Gap between filled and empty levels and maximum shift of a host atom of selenium interstitials

For 14 selenium interstitials, the table gives the gap between filled and empty levels and maximum shift of a host atom as PBE calculations in VASP yield them.

```
crystal,crystal structure,defect,gap between filled and empty levels (eV),max. shift of a host atom (Å)
Zn5Se2S3,R3m,"Se interstitial, cell of 31 atoms",1.35,1.212
Cd3TeSeS,P3m1,"Se interstitial, cell of 25 atoms",0.24,1.279
Mg2Cd3Hg3Se8,P222,"Se interstitial, cell of 33 atoms",0.29,1.044
Zn2Cd4Se3S3,P3m1,"Se interstitial, cell of 37 atoms",0.32,1.263
Zn6SeS5,P3m1,"Se interstitial, cell of 37 atoms",0.93,1.087
Se,P3_121,"Se interstitial, −0.8% biaxial strain in the (0001) plane, cell of 28 atoms",0.11,1.104
ZnSe,zinc blende,"Se interstitial, cell of 33 atoms",0.86,1.212
TeSe5,P1,"Se interstitial, cell of 31 atoms",0.79,2.029
Sb2Te2Se,Pm,"Se interstitial, cell of 31 atoms",0.22,1.043
Zn4TeSe2S,P3m1,"Se interstitial, cell of 33 atoms",0.54,1.045
RuTeSe,Pmn2_1,"Se interstitial, cell of 25 atoms",0.16,1.231
Zn3Te2Se,P3m1,"Se interstitial, cell of 25 atoms",0.80,1.392
Pb2SeS,R-3m,"Se interstitial, cell of 29 atoms",0.37,1.152
Sn2SeS3,Ima2,"Se interstitial, cell of 25 atoms",0.15,1.370
```

In this set, the gap between filled and empty levels does not follow the maximum shift of a host atom in any recognizable way. Of the crystals in the table, 6 contain zinc. Their mean gap between filled and empty levels is 0.80 eV, against 0.29 eV for the remainder.